Minimum direct gaps for a set of crystals of space group P-6m2

This section collects minimum direct gaps for 16 crystals of space group P-6m2. The values are results of PBEsol calculations carried out with Quantum ESPRESSO 7.5. The mean atomic mass listed in the table is not a calculated result. It follows directly from the chemical formula.

| crystal | mean atomic mass (u) | minimum direct gap (eV) |
|---|---|---|
| Al5GaN6 | 24.1 | 2.6 |
| ScAlN2 | 25.0 | 1.8 |
| K2Be2AsP | 33.7 | 1.0 |
| KLaF4 | 42.3 | 4.8 |
| Y7GaN8 | 50.3 | 1.1 |
| K6CuAuO2 | 52.7 | 0.9 |
| CsPbHCO3 | 57.3 | 1.1 |
| KZnAs | 59.8 | 0.4 |
| CsSr2AsCl2 | 75.7 | 0.5 |
| Ca3Te2Se | 75.7 | 2.4 |
| GaInBi2S6 | 79.5 | 0.7 |
| Sr3Te2Se | 99.5 | 2.3 |
| In3IBr2 | 105.2 | 0.7 |
| Pb6SeS5 | 123.5 | 1.2 |
| Ba3Te2Se | 124.4 | 2.0 |
| Tl3Br2Cl | 134.7 | 1.7 |

In this table, the minimum direct gap and the mean atomic mass show no clear relation to each other. The series Ca3Te2Se 2.4 eV, Sr3Te2Se 2.3 eV, Ba3Te2Se 2.0 eV replaces one element by the next one down the same group, and the minimum direct gap decreases with every step. Among the entries, 3 contain arsenic. Their mean minimum direct gap is 0.6 eV, compared with 1.8 eV for the rest. The largest minimum direct gap in the table belongs to KLaF4, at 4.8 eV, and the smallest to KZnAs, at 0.4 eV.